Band gaps across a set of crystals that contain aluminium

We calculated the band gaps of 9 crystals that contain aluminium with PBE0, using PySCF. The results are shown in the table below. These calculations did not relax the structures themselves. The structures had already been relaxed with PBE. The mean atomic mass in the table comes from the formula of each crystal, not from the calculations.

```
crystal       structure  mean atomic mass (u)  band gap (eV)
AlN            wurtzite                  20.5            6.3
AlP            wurtzite                  29.0            3.5
Al2GaInN4            Pm                  36.8            3.4
InAlN2            P-4m2                  42.5            2.8
Al3InAs4          P-43m                  61.9            2.7
Al3GaSb2P2        P-4m2                  57.0            2.2
GaAlAs2            P3m1                  61.6            2.0
Al2In2SbAs2P       Pmm2                  73.3            1.8
AlIn2SbAs2        I-4m2                  88.0            1.0
```

There is a tendency in the table: where the band gap is larger, the mean atomic mass is usually lower. It is a tendency, not a strict law, so some crystals may not follow it. Al3InAs4 does not follow this pattern. Its band gap of 2.7 eV is larger than the 2.2 eV of Al3GaSb2P2, yet its mean atomic mass, 61.9 u, is higher than that of Al3GaSb2P2 (57.0 u). Of all the crystals in the table, AlN has the largest band gap, at 6.3 eV, and AlIn2SbAs2 has the smallest band gap, at 1.0 eV. On average, the band gap is 4.2 eV for the 3 crystals that contain nitrogen and 2.2 eV for all the others.